**Computed minimum direct gaps across crystals that contain strontium**

For 6 crystals that contain strontium, the table gives minimum direct gaps. The values come from PBEsol0 calculations that I run in the unnamed code. I relaxed the crystal structures beforehand with PBEsol, a different method from the one behind these values. The column with the mean atomic mass needs no calculation beyond the formula.

\begin{tabular}{lrrr}
\hline
crystal & structure & minimum direct gap (eV) & mean atomic mass (u) \\
\hline
Sr2VInS6 & Pmm2 & 1.868 & 53.3 \\
Sr2ZrPbO6 & Amm2 & 3.388 & 57.0 \\
Sr2ZrTiO6 & P4/mmm & 4.406 & 41.0 \\
Sr2HfTiO6 & Fm-3m & 4.821 & 49.8 \\
Sr2ZrSnO6 & Amm2 & 5.438 & 48.1 \\
Sr2ZrTiO6 & Amm2 & 5.537 & 41.0 \\
\hline
\end{tabular}

I see a tendency for the mean atomic mass to be lower in crystals whose minimum direct gap is larger. Against this tendency, Sr2ZrSnO6 has a larger minimum direct gap than Sr2ZrTiO6 (P4/mmm) (5.438 eV against 4.406 eV) and yet a higher mean atomic mass (48.1 u against 41.0 u). Averaged over the crystals that contain titanium, 3 in all, the minimum direct gap is 4.921 eV. For the rest it is 3.565 eV. Whether all of these crystals can be made is not something these calculations show, and some exist only on paper.